For 6 point defects in crystals that contain aluminium, the gap between filled and empty levels and maximum atomic spin moment were calculated with PBEsol using SIESTA 5.4.2. The results are given in the table below. Before the properties were calculated, each structure had been relaxed at the PBE level.

| crystal | crystal structure | defect | gap between filled and empty levels (eV) | max. spin moment of an atom (μB) |
|---|---|---|---|---|
| CsAlO2 | Fd-3m | Al interstitial, cell of 33 atoms | 0.581 | 0.458 |
| AlN | rock salt | N interstitial, cell of 33 atoms | 0.000 | 0.261 |
| ScAlN2 | Cm | 8.33% Sr | 0.129 | 0.456 |
| AlGaO3 | C2/m | 25% Zn | 0.000 | 0.217 |
| Al3GaO6 | R3 | Ga vacancy, cell of 39 atoms | 0.000 | 0.455 |
| ZnAl2Se4 | I-4 | Al vacancy (site 1 of 2), cell of 34 atoms | 0.080 | 0.535 |

With 0.458 μB and 0.455 μB, the Al interstitial in CsAlO2 and the Ga vacancy in Al3GaO6 hardly differed in maximum atomic spin moment. Their gap between filled and empty levels, however, was 0.581 eV and 0.000 eV. Crystals with a larger maximum atomic spin moment generally had a larger gap between filled and empty levels, although the trend was not strict. Compared with the Al interstitial in CsAlO2, the Al vacancy in ZnAl2Se4 had a larger maximum atomic spin moment (0.535 μB against 0.458 μB) but a smaller gap between filled and empty levels (0.080 eV against 0.581 eV), contrary to the trend.